Calculated with LDA in GPAW 26.7.0, the formation energy, density of states near the Fermi level and mean nearest-neighbour distance of 13 crystals that contain rhenium are collected in the table below.

| crystal | structure | formation energy (eV/atom) | DOS within 0.2 eV of the Fermi level (states/eV per atom) | mean nearest-neighbour distance (Å) |
|---|---|---|---|---|
| ReMoSe2C2 | P2/m | 0.63 | 0.38 | 2.159 |
| Re3B | Cmcm | −0.22 | 0.55 | 2.205 |
| Re2B | I4/mcm | −0.20 | 0.42 | 2.305 |
| ReMoS4 | P-6m2 | −0.78 | 0.52 | 2.375 |
| ReSeS | P-3m1 | −0.33 | 0.61 | 2.410 |
| ReMoSe2S2 | P3m1 | −0.61 | 0.45 | 2.413 |
| NbReTeS3 | P3m1 | −0.75 | 0.58 | 2.455 |
| Re2Se3S | P3m1 | −0.23 | 0.67 | 2.457 |
| Re2TeSeS2 | P3m1 | −0.21 | 0.82 | 2.459 |
| ReTeS | P6_3mc | −0.16 | 0.75 | 2.472 |
| GaRe3 | Cmcm | 0.08 | 0.53 | 2.598 |
| ReW3 | R-3m | 0.06 | 0.71 | 2.693 |
| TaRe2 | I4/mmm | −0.06 | 0.67 | 2.698 |

In most pairs, the crystal with the higher density of states near the Fermi level also has the larger mean nearest-neighbour distance. Compare Re2TeSeS2 with TaRe2: the density of states near the Fermi level is 0.82 states/eV per atom against 0.67 states/eV per atom, while the mean nearest-neighbour distance is 2.459 Å against 2.698 Å, so Re2TeSeS2 has the smaller mean nearest-neighbour distance despite the higher density of states near the Fermi level. Another case runs against the trend. Re3B has a higher density of states near the Fermi level than ReMoSe2S2, 0.55 states/eV per atom against 0.45 states/eV per atom, but its mean nearest-neighbour distance of 2.205 Å is smaller than the 2.413 Å of ReMoSe2S2. Re2TeSeS2 has the highest density of states near the Fermi level, 0.82 states/eV per atom, while ReMoSe2C2 has the lowest, 0.38 states/eV per atom.